Below are mean nearest-neighbour distance and surface energy of 13 films that contain silicon. All values were calculated in MACE 0.3.16 with MACE-MPA-0.

\begin{tabular}{lrrrr}
\hline
crystal & crystal structure & film & mean nearest-neighbour distance (Å) & surface energy (J/m²) \\
\hline
CaAlSi(11-20) & P-6m2 & 4.2 Å & 2.686 & 1.0 \\
Cr2WSi6(001) & C222 & 19.2 Å & 2.468 & 1.7 \\
PdSi(100) & Pnma & 16.6 Å & 2.454 & 1.5 \\
Pd2SiGe(100) & Pmn2\_1 & 7.0 Å & 2.447 & 1.2 \\
RuSi(001) & P2\_13 & 21.3 Å & 2.420 & 2.0 \\
IrSi(001) & Pnma & 9.4 Å & 2.396 & 2.1 \\
NiMoSi(110) & half-Heusler & 5.9 Å & 2.369 & 1.8 \\
FePtSiGe(100) & P2\_1 & 14.2 Å & 2.362 & 1.0 \\
NiPdSi(10-10) & P-62m & 10.6 Å & 2.350 & 1.7 \\
Fe2SiGe(100) & P2\_1 & 13.7 Å & 2.334 & 1.6 \\
NiSi2(311) & fluorite & 8.1 Å & 2.315 & 1.4 \\
CoNiSi2(010) & Pmn2\_1 & 5.2 Å & 2.268 & 2.2 \\
Y2Si2O7(110) & C2/m & 16.1 Å & 1.752 & 1.0 \\
\hline
\end{tabular}

The largest mean nearest-neighbour distance belongs to CaAlSi(11-20), at 2.686 Å. The smallest mean nearest-neighbour distance belongs to Y2Si2O7(110), at 1.752 Å. These entries show no clear dependence of the mean nearest-neighbour distance on the surface energy.